## Calculated minimum direct gap and formation energy of crystals that contain cadmium

The following table gathers calculated values of the minimum direct gap and formation energy for 11 crystals that contain cadmium. All of them come from r2SCAN+rVV10 calculations carried out in VASP 6.6.1.

```
crystal           structure  minimum direct gap (eV)  formation energy (eV/atom)
LiCdAs         half-Heusler                     0.43                      −0.569
ZnCdPb2O4              I4mm                     0.47                      −1.132
Cd4Te3S                  Cm                     0.80                      −0.553
CdSe                   Cmcm                     0.95                      −0.534
CdSnO2               P4/nmm                     1.31                      −1.183
CdSn5O6                  Cm                     1.47                      −1.434
CdHgBr4               P-4m2                     2.08                      −0.923
CdCl2                 P-4m2                     3.34                      −1.281
CdMoTeO6            P-42_1m                     3.53                      −1.729
CdCl2                  R-3m                     4.26                      −1.395
RbCdF3     cubic perovskite                     5.56                      −2.744
```

- The minimum direct gap and the formation energy broadly run against each other: where the minimum direct gap is larger, the formation energy is usually lower.
- Compare CdSe with LiCdAs. Although CdSe has the larger minimum direct gap (0.95 eV versus 0.43 eV), its formation energy of −0.534 eV/atom is higher than that of LiCdAs, which is −0.569 eV/atom.
- For CdHgBr4 and CdSnO2, the minimum direct gap values are 2.08 eV and 1.31 eV, respectively, so CdHgBr4 has the larger minimum direct gap. Its formation energy of −0.923 eV/atom is nevertheless higher than the −1.183 eV/atom of CdSnO2, which again goes against the tendency.
- Of the crystals in the table, RbCdF3 has the largest minimum direct gap, at 5.56 eV, and LiCdAs the smallest, at 0.43 eV.